Volume per atom and density of crystals that contain ruthenium

For 17 crystals that contain ruthenium we calculated the volume per atom and density with optB86b-vdW, using VASP 6.6.1, and the results are collected in the following table. Note for the mean atomic mass: it comes from the formula alone, not from the calculations.

| crystal | structure | mean atomic mass (u) | volume per atom (Å³) | density (g/cm³) |
|---|---|---|---|---|
| NiRuSi4 | R-3m | 45.35 | 14.20 | 5.3 |
| TaRu | CsCl type | 141.01 | 15.72 | 14.9 |
| Al2Ru | Fddd | 51.68 | 13.88 | 6.2 |
| NbRu | CsCl type | 96.99 | 15.82 | 10.2 |
| Ru4GeP | P4mm | 84.65 | 14.17 | 9.9 |
| TiRu | CsCl type | 74.47 | 14.34 | 8.6 |
| Ru8Ge2BP | I4mm | 82.97 | 13.71 | 10.0 |
| Ni2RuSi6 | Immm | 43.00 | 13.85 | 5.2 |
| CoRuSi4 | R-3m | 45.39 | 13.87 | 5.4 |
| LaRu3Si2 | P6/mmm | 83.05 | 16.63 | 8.3 |
| IrRu | C2/m | 146.64 | 13.94 | 17.5 |
| NiRu2 | P4/nmm | 86.94 | 12.68 | 11.4 |
| Ru3GaC | Pm-3m | 76.99 | 12.84 | 10.0 |
| Al2RhRu | P4/mmm | 64.49 | 13.33 | 8.0 |
| Rh3Ru | Cu3Au type | 102.45 | 13.71 | 12.4 |
| AlRu7 | Fm-3m | 91.81 | 13.61 | 11.2 |
| Ru4GeB | P4mm | 81.29 | 13.19 | 10.2 |

LaRu3Si2 has the largest volume per atom here, 16.63 Å³, while NiRu2 has the smallest volume per atom, 12.68 Å³. In this table the volume per atom and the density are not related in any clear way.

Density is the mean atomic mass divided by the volume per atom. With the mass in u and the volume in Å³, multiplying the ratio by 1.6605 gives the density in g/cm³. Ni2RuSi6 (13.85 Å³) and IrRu (13.94 Å³) match closely in volume per atom. In density they are clearly apart, with 5.2 g/cm³ and 17.5 g/cm³.